### Crystals that contain iron: density of states near the Fermi level, formation energy and net spin moment per atom

Here we compare 12 crystals that contain iron by their density of states near the Fermi level, formation energy and net spin moment per atom. All values come from calculations with PBE in the unnamed code. Some of these crystals exist only on paper, and calculations like these cannot show whether all of them can be made.

```
crystal,DOS within 0.2 eV of the Fermi level (states/eV per atom),formation energy (eV/atom),net moment per atom (μB)
AlFe3 (Fm-3m),0.89,-0.19,1.5
Fe7CoN2 (P4/mmm),1.03,-0.03,1.9
Fe4CoNi (Amm2),0.92,0.00,2.2
FeO (rock salt),0.67,-0.83,2.0
Nb2MnFe (P4/mmm),0.79,-0.10,0.2
V3Ga2Fe3N2 (P-4m2),0.76,-0.42,0.3
NaFe2S4 (P2/m),0.70,-0.55,0.4
Fe4Pd3 (R-3m),0.99,0.04,1.8
FeNi3 (Pmmn),0.89,-0.07,1.2
Fe2SnPbO6 (P4/mmm),0.39,-1.08,0.7
FeCoNiPt (P4mm),0.89,-0.05,1.4
MnFe3CoPt3 (P-4m2),0.70,-0.16,1.9
```

When we move to crystals whose density of states near the Fermi level is higher, the formation energy mostly becomes higher too. Compare AlFe3 with Nb2MnFe: the density of states near the Fermi level is 0.89 states/eV per atom for AlFe3 and 0.79 states/eV per atom for Nb2MnFe, while the formation energy is -0.19 eV/atom and -0.10 eV/atom. So the crystal with the higher density of states near the Fermi level here has the lower formation energy. The lowest density of states near the Fermi level belongs to Fe2SnPbO6 (0.39 states/eV per atom), the highest density of states near the Fermi level to Fe7CoN2 (1.03 states/eV per atom).